### Calculated volume per atom, bulk modulus and formation energy for crystals that contain tin

The volume per atom, bulk modulus and formation energy shown here were calculated for 16 crystals that contain tin with MACE at the MACE-MPA-0+D3(BJ) level.

| crystal | volume per atom (Å³) | bulk modulus (GPa) | formation energy (eV/atom) |
|---|---|---|---|
| Ge3Sn3N8 (Imm2) | 11.614 | 202.17 | -0.0529 |
| GeSn2Se6 (P-31m) | 24.356 | 26.32 | -0.3303 |
| Sn4SeS7 (P3m1) | 22.593 | 39.54 | -0.5331 |
| HfSn3Se3S5 (Pm) | 23.151 | 36.73 | -0.7578 |
| Ge2SnS4O2 (P1) | 21.240 | 30.80 | -0.7633 |
| ZrSn3S8 (P2/m) | 22.178 | 45.50 | -0.8024 |
| TiSnSe2S2 (P3m1) | 22.270 | 32.75 | -0.8250 |
| HfSnSe2S2 (Pm) | 23.840 | 33.47 | -0.9684 |
| CdCu2SnO4 (C2/m) | 14.322 | 100.31 | -1.1680 |
| ZnSnO3 (P2/c) | 11.371 | 131.39 | -1.6224 |
| MgSn3O4 (P4mm) | 17.677 | 48.24 | -1.7176 |
| Na2ZnSnO4 (C222_1) | 15.017 | 53.32 | -1.7489 |
| ZnAl2SnO6 (P-3m1) | 11.163 | 129.37 | -2.3265 |
| Mg4TiSnO8 (P2/m) | 10.807 | 149.44 | -2.7622 |
| Sr3HfSnO7 (I4mm) | 14.537 | 137.54 | -3.0478 |
| Hf2TiSnO8 (P2) | 13.379 | 169.55 | -3.1119 |

Ge3Sn3N8 has the highest bulk modulus in the table (202.17 GPa), and GeSn2Se6 has the lowest bulk modulus (26.32 GPa). Crystals with larger volumes per atom mostly have lower bulk moduli. The trend does not always hold. Sn4SeS7 has a larger volume per atom than Ge2SnS4O2 (22.593 Å³ against 21.240 Å³), yet its bulk modulus is higher: 39.54 GPa compared with 30.80 GPa. The 6 crystals that contain sulfur have a mean bulk modulus of 36.46 GPa, the others one of 114.77 GPa.